Work function and density of states near the Fermi level of films that contain nickel

We calculated the work function and density of states near the Fermi level of 9 films that contain nickel with LDA, using VASP 6.6.1, and collect the values below. Structures used here come from earlier relaxations with r2SCAN.

```
crystal       crystal structure    film  work function (eV)  DOS within 0.2 eV of the Fermi level (states/eV per atom)
CaNiGe(100)              P4/nmm  10.3 Å               3.526                                                        0.8
LaNiSi2(001)               Cmcm   6.1 Å               3.970                                                        0.8
Ta2Ni3(100)              P4/nmm   9.4 Å               4.500                                                        0.9
ZnAl4Ni(100)               I422   6.0 Å               4.519                                                        0.4
KNi2Se2(100)             I4/mmm   3.9 Å               4.631                                                        0.8
Ni3Sn4(110)                C2/m  11.4 Å               4.670                                                        0.6
Ni2Cu3(001)                C2/m   7.9 Å               4.831                                                        1.2
NiCu2Ag(100)              I-4m2   3.7 Å               4.951                                                        0.6
NbNi4P2(001)           P4_2/mnm   8.8 Å               4.996                                                        0.8
```

The work function is largest for NbNi4P2(001) at 4.996 eV and smallest for CaNiGe(100) at 3.526 eV. We find no clear link between the density of states near the Fermi level and the work function for this set of crystals.